Table of maximum gap near the Fermi level and maximum atomic spin moment for 9 point defects in crystals that contain oxygen. The calculations were done in VASP 6.6.1 with HSE06. Structures come from an earlier relaxation with r2SCAN.

| crystal | crystal structure | defect | max. gap near the Fermi level (eV) | max. spin moment of an atom (μB) |
|---|---|---|---|---|
| NiO | rock salt | C-doped, cell of 32 atoms | 1.596 | 1.7 |
| ZnO | P6_3mc | 6.25% Cu | 0.818 | 0.6 |
| KTaO3 | cubic perovskite | Ta vacancy, cell of 34 atoms | 1.824 | 0.6 |
| ScAlCu2O4 | P-3m1 | Sc vacancy, cell of 31 atoms | 1.776 | 0.3 |
| SnO2 | P4_2/mnm | Zn-doped, cell of 24 atoms | 2.206 | 0.3 |
| Ag2SO3 | P2_1/c | Sb-doped, cell of 48 atoms | 2.798 | 0.2 |
| In2CdO4 | spinel | 25% Mg | 2.264 | 0.1 |
| SrTiO3 | I4/mcm | Y-doped, cell of 40 atoms | 3.134 | 0.1 |
| SrTa2O6 | P4/mmm | Sr interstitial, cell of 37 atoms | 3.762 | 0.0 |

Maximum atomic spin moment and maximum gap near the Fermi level tend to move in opposite directions here: where the maximum atomic spin moment is larger, the maximum gap near the Fermi level is mostly smaller. C-doped NiO and ZnO with 6.25% Cu don't fit this. The maximum atomic spin moment of C-doped NiO is larger (1.7 μB vs. 0.6 μB), but its maximum gap near the Fermi level of 1.596 eV is larger than the 0.818 eV of ZnO with 6.25% Cu.